### Point defects in crystals that contain titanium compared by distance to the site's neighbours, change in volume per atom and density of states near the Fermi level

The table lists the distance to the site's neighbours, change in volume per atom and density of states near the Fermi level of 10 point defects in crystals that contain titanium, calculated with r2SCAN in the unnamed code.

| crystal | crystal structure | defect | mean distance to neighbours (Å) | change in volume (%) | DOS within 0.4 eV of the Fermi level (states/eV per atom) |
|---|---|---|---|---|---|
| Ti4HgPbC2 | P-6m2 | Ga-doped, cell of 32 atoms | 3.050 | −1.696 | 0.440 |
| HfTi4N5 | R-3m | Ta-doped, cell of 40 atoms | 2.195 | −0.539 | 0.405 |
| TiIrO4 | Cmmm | 3.12% N | 1.959 | 0.216 | 0.344 |
| ZrTi3Si8 | Amm2 | Al-doped, cell of 36 atoms | 2.688 | 0.250 | 0.257 |
| Ti | hcp | Sb-doped, cell of 36 atoms | 2.921 | 0.387 | 1.151 |
| HfTiSi4 | C2/m | 6.25% Al | 2.687 | 0.421 | 0.226 |
| Hf4TiC5 | R-3m | 5% B | 2.313 | 0.518 | 0.152 |
| TiSi2 | Fddd | Ge-doped, cell of 36 atoms | 2.692 | 0.559 | 0.348 |
| TiVSiGe | Pmm2 | Ag-doped, cell of 32 atoms | 2.812 | 0.823 | 0.671 |
| Ti5Ge3O | P6_3/mcm | Zr-doped, cell of 36 atoms | 2.695 | 1.478 | 0.540 |

- For most crystals in the table, a higher density of states near the Fermi level corresponds to a larger distance to the site's neighbours.
- The trend is broken by Ta-doped HfTi4N5 and Al-doped ZrTi3Si8. With 0.405 states/eV per atom, Ta-doped HfTi4N5 has a higher density of states near the Fermi level than Al-doped ZrTi3Si8 with 0.257 states/eV per atom, but the distance to the site's neighbours of Ta-doped HfTi4N5 (2.195 Å) is smaller than that of Al-doped ZrTi3Si8 (2.688 Å).
- TiIrO4 with 3.12% N and HfTiSi4 with 6.25% Al also deviate from the trend: TiIrO4 with 3.12% N has the higher density of states near the Fermi level (0.344 states/eV per atom against 0.226 states/eV per atom), but its distance to the site's neighbours is smaller (1.959 Å against 2.687 Å).
- For the 3 crystals that contain hafnium, the mean density of states near the Fermi level is 0.261 states/eV per atom. The rest have a mean of 0.536 states/eV per atom.